Silicon vacancies compared by outward shift of the neighbours and maximum shift of a host atom

Here are 12 silicon vacancies with their outward shift of the neighbours and maximum shift of a host atom. Every value comes from an LDA calculation in VASP.

| crystal | crystal structure | defect | mean outward shift of neighbours (Å) | max. shift of a host atom (Å) |
|---|---|---|---|---|
| Si9Ge3N16 | P1 | Si vacancy (site 8 of 9), cell of 27 atoms | 0.475 | 1.09 |
| SnSiO4 | Cmmm | Si vacancy, cell of 23 atoms | 0.199 | 0.35 |
| SiO2 | P4_2/mnm | Si vacancy, cell of 23 atoms | 0.102 | 0.13 |
| Co3NiSi8 | Pm-3m | Si vacancy, cell of 23 atoms | 0.009 | 0.02 |
| NbPt2Si3 | Pmc2_1 | Si vacancy (next to 2 Nb, 4 Pt and 2 Si), cell of 23 atoms | 0.007 | 0.17 |
| WSi2 | I4/mmm | Si vacancy, cell of 26 atoms | -0.013 | 0.14 |
| RuSi | P2_13 | Si vacancy, cell of 31 atoms | -0.043 | 0.10 |
| NiPtSi2 | P4mm | Si vacancy (next to 2 Ni, 4 Pt and 4 Si), cell of 31 atoms | -0.050 | 0.20 |
| CoSi2 | fluorite | Si vacancy, cell of 47 atoms | -0.108 | 0.11 |
| ZrBeSi | Cmcm | Si vacancy, +0.75% biaxial strain in the (10-10) plane, cell of 23 atoms | -0.123 | 0.18 |
| TiCoNi2Si2 | Pmc2_1 | Si vacancy (next to 1 Co, 4 Ni and 4 Ti), cell of 23 atoms | -0.127 | 0.46 |
| Si5Sn | P-1 | Si vacancy (site 3 of 5), cell of 23 atoms | -0.432 | 1.99 |

In this table, outward shift of the neighbours and maximum shift of a host atom show no clear relation.